## Films that contain tungsten: minimum direct gap, surface energy, ionisation energy and electron affinity

For 6 films that contain tungsten, the minimum direct gap, surface energy, ionisation energy and electron affinity were calculated with r2SCAN in GPAW. The results are listed in the table below.

```
crystal          crystal structure    film  minimum direct gap (eV)  surface energy (J/m²)  ionisation energy (eV)  electron affinity (eV)
Ag4WO4(001)                 I4/mmm   7.3 Å                     0.15                   0.56                   5.045                     4.9
WMoSi2C4(11-20)               P3m1   4.6 Å                     0.35                   2.11                   4.893                     4.6
Sr2MgWO6(100)                 I4/m   5.5 Å                     3.07                   1.23                   4.994                     1.9
CaWO4(101)                  I4_1/a  14.2 Å                     4.56                   0.70                   6.370                     1.8
SrWO4(001)                  I4_1/a  11.8 Å                     4.76                   0.54                   7.513                     2.7
BaWO4(001)                  I4_1/a   6.3 Å                     5.07                   0.43                   7.052                     2.0
```

With some exceptions, the crystals with higher surface energies are those with lower ionisation energies. Compare CaWO4(101) (surface energy 0.70 J/m², ionisation energy 6.370 eV) with Ag4WO4(001) (surface energy 0.56 J/m², ionisation energy 5.045 eV). The surface energy is higher for CaWO4(101), but the ionisation energy is higher, contrary to the tendency.